## Computed net spin moment per atom and work function for films with (001) faces

We tabulate the net spin moment per atom and work function for 8 films with (001) faces. Every entry was calculated. The method is PW91, and the program is GPAW. The crystal structures were relaxed beforehand with PBE.

```
crystal,crystal structure,film,net moment per atom (μB),work function (eV)
FeReMo(001),–,"13 Å, Re at the surface",0.75,5.333
Co2Ni2AuPt(001),–,"13 Å, Au at the surface",0.89,5.105
CoNiPt(001),–,"13 Å, Pt at the surface",0.98,5.045
FeB(001),–,"7 Å, B at the surface",0.72,4.987
FeMo2(001),–,"13 Å, Mo at the surface",0.72,4.959
Co(001),fcc,8.8 Å,1.72,4.663
MnSi(001),P2_13,4.5 Å,1.11,4.429
Ga2Fe5B3(001),–,"7 Å, Ga at the surface",0.69,4.274
```

Co(001) has the largest net spin moment per atom in the table, at 1.72 μB. Ga2Fe5B3(001) has the smallest, at 0.69 μB. In this table, the net spin moment per atom and the work function show no clear relation. 4 crystals contain iron. Their mean net spin moment per atom is 0.72 μB. The mean for the others is 1.18 μB.